Here are 7 point defects in crystals that contain nitrogen with their density of states near the Fermi level and change in volume per atom, all calculated with PBE in VASP 6.6.1.

```
crystal  crystal structure                                                              defect  DOS within 0.4 eV of the Fermi level (states/eV per atom)  change in volume (%)
Cs3Y3N2              P-62m                                           S-doped, cell of 24 atoms                                                      1.054                   0.2
Nb2N             CdI2 type                                          Ti-doped, cell of 27 atoms                                                      0.456                  -0.5
ZrN              rock salt                                                            12.5% Nb                                                      0.345                  -1.5
NbN              NiAs type                                          Mo-doped, cell of 36 atoms                                                      0.195                  -0.3
Hf4C3N              P4/mmm  B-doped, +1.6% biaxial strain in the (001) plane, cell of 32 atoms                                                      0.165                   0.6
ZrWN2                  P-6                                                            11.1% Ti                                                      0.164                  -1.2
GaInAsN                R3m                                          Cd-doped, cell of 28 atoms                                                      0.128                  -0.1
```

B-doped Hf4C3N has the largest change in volume per atom in the table, 0.6 %, and ZrN with 12.5% Nb the smallest, -1.5 %. Between the change in volume per atom and the density of states near the Fermi level, this table shows no clear relation.